Point defects in crystals that contain oxygen: maximum atomic spin moment and maximum gap near the Fermi level

This page collects calculated maximum atomic spin moment and maximum gap near the Fermi level for 16 point defects in crystals that contain oxygen. The calculations used PBE as implemented in GPAW. The geometries used here were relaxed with LDA in a separate step.

| crystal | crystal structure | defect | max. spin moment of an atom (μB) | max. gap near the Fermi level (eV) |
|---|---|---|---|---|
| Li2NbBiO6 | R3 | Sn-doped, cell of 40 atoms | 0.059 | 1.797 |
| Zn2GeSnO6 | R3 | 25% Li | 0.070 | 2.465 |
| LiGaO2 | R-3m | Li-on-Ga antisite, cell of 28 atoms | 0.143 | 4.497 |
| CsAlO2 | Fd-3m | Ge-doped, cell of 32 atoms | 0.147 | 3.801 |
| SiO2 | P4_12_12 | F interstitial, cell of 25 atoms | 0.176 | 5.455 |
| MgZnO2 | P-4m2 | Zn vacancy, cell of 31 atoms | 0.182 | 2.285 |
| ScIn3O6 | R3 | Pb-doped, cell of 40 atoms | 0.194 | 1.440 |
| Rb3TaO8 | I-42m | F-doped, cell of 24 atoms | 0.195 | 2.820 |
| TaNbO5 | Pm | N-doped, cell of 28 atoms | 0.262 | 0.794 |
| Si3SnO8 | Cmmm | 12.5% N | 0.268 | 2.875 |
| Zn2Al3GaO8 | Cm | Zn vacancy (site 2 of 2), cell of 27 atoms | 0.286 | 2.775 |
| NbAlO4 | Cmmm | As-doped, cell of 24 atoms | 0.297 | 0.585 |
| HfSn3O8 | C2/m | N-doped, cell of 24 atoms | 0.312 | 1.046 |
| SiGeN2O | Cc | N interstitial, cell of 31 atoms | 0.326 | 1.648 |
| Ga3PO7 | R3m | Ga vacancy, cell of 32 atoms | 0.385 | 3.364 |
| YScTa2O8 | P2 | Ta vacancy (site 2 of 2), cell of 23 atoms | 0.697 | 2.922 |

Across the table the maximum gap near the Fermi level ranges from 0.585 eV for As-doped NbAlO4 to 5.455 eV for the F interstitial in SiO2. In this set, the maximum atomic spin moment does not follow the maximum gap near the Fermi level in any clear way. Si3SnO8 with 12.5% N and the Ta vacancy in YScTa2O8 have nearly the same maximum gap near the Fermi level (2.875 eV and 2.922 eV) but clearly different maximum atomic spin moments (0.268 μB and 0.697 μB). The mean maximum gap near the Fermi level is 1.059 eV for the 3 crystals that contain niobium and 2.876 eV for all others.